Volume per atom and formation energy for a set of crystals that contain palladium

Here we collect calculated volume per atom and formation energy for 7 crystals that contain palladium. The calculations used PBEsol and were run in VASP.

```
crystal      structure  volume per atom (Å³)  formation energy (eV/atom)
Cd7Pd3           Im-3m                  20.4                     -0.1555
Pd2SiGe         P2_1/m                  15.2                     -0.5654
MnNi2Pd          I-4m2                  12.1                     -0.0280
ZrPdSi2         Pmn2_1                  15.4                     -0.7370
CoPd3Si8          Pmmm                  14.9                     -0.3731
PdMoS4            Imma                  19.1                     -0.3541
CoPd3Si2Ge2       P4mm                  13.9                     -0.4323
```

- MnNi2Pd has the highest formation energy in the table (-0.0280 eV/atom), and ZrPdSi2 the lowest (-0.7370 eV/atom).
- The volume per atom and the formation energy do not appear to be related in any clear way for these crystals.
- Averaged over the 4 crystals that contain silicon, the formation energy is -0.5270 eV/atom. For the remaining crystals the mean is -0.1792 eV/atom.